Calculations with r2SCAN in GPAW 26.7.0 provide the formation energy and band gap of the 14 crystals of space group P4_2/mnm gathered in the table below. Of the quantities in the table, only the mean atomic mass is not a calculated result, being given by the formula of each crystal.

```json
[
  {"crystal": "Tl3Fe", "formation energy (eV/atom)": 0.2713, "mean atomic mass (u)": 167, "band gap (eV)": 0.0},
  {"crystal": "Tl3Ru", "formation energy (eV/atom)": 0.1290, "mean atomic mass (u)": 179, "band gap (eV)": 0.2},
  {"crystal": "In3Fe", "formation energy (eV/atom)": 0.1255, "mean atomic mass (u)": 100, "band gap (eV)": 0.4},
  {"crystal": "SiC", "formation energy (eV/atom)": -0.2378, "mean atomic mass (u)": 20, "band gap (eV)": 2.5},
  {"crystal": "In3Ru", "formation energy (eV/atom)": -0.2524, "mean atomic mass (u)": 111, "band gap (eV)": 0.4},
  {"crystal": "Ga3Ru", "formation energy (eV/atom)": -0.4347, "mean atomic mass (u)": 78, "band gap (eV)": 0.6},
  {"crystal": "HfNi4As2", "formation energy (eV/atom)": -0.5003, "mean atomic mass (u)": 80, "band gap (eV)": 0.0},
  {"crystal": "Al3Ru", "formation energy (eV/atom)": -0.5187, "mean atomic mass (u)": 46, "band gap (eV)": 0.3},
  {"crystal": "HfNi4P2", "formation energy (eV/atom)": -0.7900, "mean atomic mass (u)": 68, "band gap (eV)": 0.0},
  {"crystal": "ZnS", "formation energy (eV/atom)": -0.9571, "mean atomic mass (u)": 49, "band gap (eV)": 2.9},
  {"crystal": "FeF2", "formation energy (eV/atom)": -2.3267, "mean atomic mass (u)": 31, "band gap (eV)": 1.3},
  {"crystal": "Nb2MoO6", "formation energy (eV/atom)": -2.5388, "mean atomic mass (u)": 42, "band gap (eV)": 0.0},
  {"crystal": "VO2", "formation energy (eV/atom)": -2.5812, "mean atomic mass (u)": 28, "band gap (eV)": 0.0},
  {"crystal": "HfO2", "formation energy (eV/atom)": -3.7590, "mean atomic mass (u)": 70, "band gap (eV)": 4.5}
]
```

The band gap shows no consistent trend along the series Al3Ru 0.3 eV, Ga3Ru 0.6 eV, In3Ru 0.4 eV, Tl3Ru 0.2 eV, in which one element descends its group of the periodic table. If one sets the mean atomic mass against the band gap, no consistent pattern emerges for these crystals.